## Band gaps of crystals that contain sulfur

For 10 crystals that contain sulfur, the band gaps given below were calculated with HSE06, using VASP. Structural relaxation preceded these calculations and was performed with PBEsol. The mean atomic mass is determined by the formula and requires no calculation.

| crystal | band gap (eV) | mean atomic mass (u) |
|---|---|---|
| Mg2SeS (Pmmn) | 2.85 | 40 |
| Al2GaInSe5S (Pm) | 1.69 | 67 |
| Ga2HgS4 (P1) | 2.16 | 67 |
| Hg4Se3S (Pm-3m) | 0.00 | 134 |
| Cd4Te3S (P-43m) | 1.50 | 108 |
| CuAg3S2 (Ibam) | 1.66 | 75 |
| Sn2SeS (P2_1/m) | 0.95 | 87 |
| Cu2S (Pn-3m) | 2.60 | 53 |
| Mg2Hg2Te3S (Pmm2) | 1.19 | 108 |
| PdPtSe2S2 (P2_1/c) | 1.20 | 87 |

The band gap is largest for Mg2SeS, at 2.85 eV, and smallest for Hg4Se3S, at 0.00 eV. A higher mean atomic mass tends to accompany a smaller band gap, though not in every case. Cd4Te3S departs from this tendency: its mean atomic mass is higher than that of Sn2SeS (108 u against 87 u), yet its band gap is larger (1.50 eV against 0.95 eV).